**Crystals that contain yttrium and their computed band gaps**

We calculated band gaps for 17 crystals that contain yttrium. The method was HSE03, and the program was VASP. Before these calculations, the structures had been relaxed with r2SCAN. Unlike the other columns, the mean atomic mass follows from the formula and was not calculated.

| crystal | mean atomic mass (u) | band gap (eV) |
|---|---|---|
| YPO4 (I4_1/amd) | 30.65 | 7.54 |
| LaYSc2O6 (P4/mmm) | 41.37 | 3.69 |
| YScTa2O8 (P2) | 51.98 | 5.51 |
| Y2GaIn3N6 (Cm) | 56.34 | 1.63 |
| LaYH2O4 (Pm) | 36.73 | 5.21 |
| YGaO3 (P6_3cm) | 41.33 | 4.49 |
| LuYAl2O6 (P2_1/c) | 41.38 | 4.29 |
| YScIn2N4 (P4mm) | 52.44 | 1.45 |
| Y3TiO6 (P-62m) | 41.06 | 0.00 |
| YSc4InN6 (Cm) | 38.97 | 1.26 |
| YScO3 (R3c) | 36.37 | 5.98 |
| YGaO3 (Pnma) | 41.33 | 5.49 |
| YScAl2N4 (P4mm) | 30.48 | 1.05 |
| YScN2 (C2/m) | 40.47 | 0.83 |
| LaYCl6 (P-6) | 55.06 | 5.29 |
| YSc2InO6 (R3) | 38.96 | 5.04 |
| CsYSe2 (R-3m) | 94.94 | 2.49 |

YPO4 has the largest band gap in the table, at 7.54 eV. Y3TiO6 has the smallest, at 0.00 eV. Between the band gap and the mean atomic mass, this table shows no clear connection.